Calculated distance to the site's neighbours and change in volume per atom for point defects in crystals that contain aluminium

The distance to the site's neighbours and change in volume per atom shown here were obtained from HSE12 calculations in the unnamed code for 6 point defects in crystals that contain aluminium.

| crystal | crystal structure | defect | mean distance to neighbours (Å) | change in volume (%) |
|---|---|---|---|---|
| Sc2AlSi2 | P4/mbm | Tl-doped, cell of 30 atoms | 2.74 | 1.517 |
| AlPt3 | Cu3Au type | Sn-doped, cell of 32 atoms | 2.80 | 1.364 |
| Al4SeC2S | I-4 | Sb-doped, cell of 64 atoms | 2.58 | 0.961 |
| AlAgTe2 | I-42d | Bi-doped, cell of 32 atoms | 2.81 | 0.623 |
| AlCo2Si2 | P-3m1 | Ge-doped, cell of 45 atoms | 2.31 | 0.074 |
| Al | I4/mmm | 6.25% Ir | 2.77 | -3.835 |

No clear relation between distance to the site's neighbours and change in volume per atom could be seen in this table. Of all the crystals in the table, Tl-doped Sc2AlSi2 had the largest change in volume per atom (1.517 %), and Al with 6.25% Ir had the smallest change in volume per atom (-3.835 %).